# Notes on crystals that contain aluminium: band gap and effective hole mass

Below you find the band gap and effective hole mass for 17 crystals that contain aluminium. The numbers are calculated values. We used vdW-DF-C09 in SIESTA. The geometry of each crystal was relaxed earlier, using PBEsol. Mean atomic mass comes straight from the chemical formula, not from the calculations.

| crystal | structure | band gap (eV) | mean atomic mass (u) | hole mass (mₑ) |
|---|---|---|---|---|
| Al2Ga3Sb5 | Imm2 | 0.557 | 87 | 0.087 |
| AlCoBi2O6 | R3 | 0.657 | 60 | 1.866 |
| Al2GaIn3N6 | P3m1 | 0.666 | 46 | 0.335 |
| AlIn3As2P2 | Cm | 0.693 | 73 | 0.126 |
| Y2Sc2AlGaN6 | C2 | 0.699 | 37 | 0.430 |
| Ba2TaAlO6 | P4/mmm | 0.784 | 58 | 1.354 |
| AlInAs2 | Pmc2_1 | 0.853 | 73 | 0.160 |
| ScAl3In2N6 | P3m1 | 0.868 | 37 | 0.589 |
| AlCuGeSe4 | I-4 | 1.016 | 68 | 0.290 |
| GaAlAs2 | Pmc2_1 | 1.075 | 62 | 0.196 |
| Al5InAs6 | Pmm2 | 1.311 | 58 | 0.376 |
| Al8SbAs7 | Pm | 1.348 | 54 | 0.305 |
| GaAlP2 | P-4m2 | 1.488 | 40 | 0.277 |
| AlInP2 | P-4m2 | 1.539 | 51 | 0.253 |
| Y2ScAl3N6 | P3m1 | 2.375 | 32 | 3.103 |
| Ga3AlN4 | Pm | 2.475 | 37 | 0.490 |
| Li4TaAlO6 | Amm2 | 3.107 | 28 | 2.012 |

The effective hole mass spans a range from 0.087 mₑ for Al2Ga3Sb5 to 3.103 mₑ for Y2ScAl3N6. Crystals with a larger effective hole mass tend to have a lower mean atomic mass. AlCoBi2O6 and GaAlP2 break the pattern. AlCoBi2O6 has the larger effective hole mass, at 1.866 mₑ against 0.277 mₑ. Its mean atomic mass, 60 u, is higher than the 40 u of GaAlP2. The mean effective hole mass is 1.744 mₑ for the 3 crystals that contain oxygen. It is 0.501 mₑ for all the others.